Results for palladium-doped crystals: substitution energy, distance to the site's neighbours and change in volume per atom

Here we summarize PET-OMat-S calculations in UPET of the substitution energy, distance to the site's neighbours and change in volume per atom for 13 palladium-doped crystals.

```
crystal,crystal structure,defect,substitution energy (eV),mean distance to neighbours (Å),change in volume (%)
Ag2O3,Fdd2,"Pd-doped, cell of 30 atoms",-0.67,1.99,-0.77
Ba2CaIrO6,Fm-3m,"Pd-doped, cell of 40 atoms",2.41,2.01,-0.01
Fe2CoNi3B6,Amm2,"Pd-doped, cell of 24 atoms",1.11,2.23,2.83
Cu2ZnSnS4,I-42m,"Pd-doped, cell of 32 atoms",1.54,2.35,-1.55
BaPtSi3,I4mm,"Pd-doped, cell of 25 atoms",0.62,2.52,0.22
MnFe6Co,P4/mmm,"Pd-doped, cell of 32 atoms",0.51,2.54,1.37
Ni3Pt,Cu3Au type,"Pd-doped, cell of 32 atoms",0.36,2.58,-0.11
MnNiSb,half-Heusler,"Pd-doped, cell of 24 atoms",-0.08,2.65,2.15
CdTe,zinc blende,"Pd-doped, cell of 32 atoms",1.38,2.67,-1.60
Al3CoNiPt,C2/m,"Pd-doped, cell of 24 atoms",0.25,2.75,-0.19
MnPt3,Cu3Au type,"Pd-doped, cell of 32 atoms",0.14,2.77,-0.03
PtRu,R-3m,"Pd-doped, +1% biaxial strain in the (0001) plane, cell of 32 atoms",-0.12,2.78,0.12
TiAu2,I4/mmm,"Pd-doped, cell of 27 atoms",-0.50,2.81,-0.54
```

The distance to the site's neighbours and the change in volume per atom do not show any clear connection across these crystals. For Pd-doped MnNiSb and Pd-doped CdTe, the distance to the site's neighbours hardly differs (2.65 Å against 2.67 Å), whereas the change in volume per atom does (2.15 % against -1.60 %). The defect energies are for neutral defects, with atoms exchanged with the pure elements.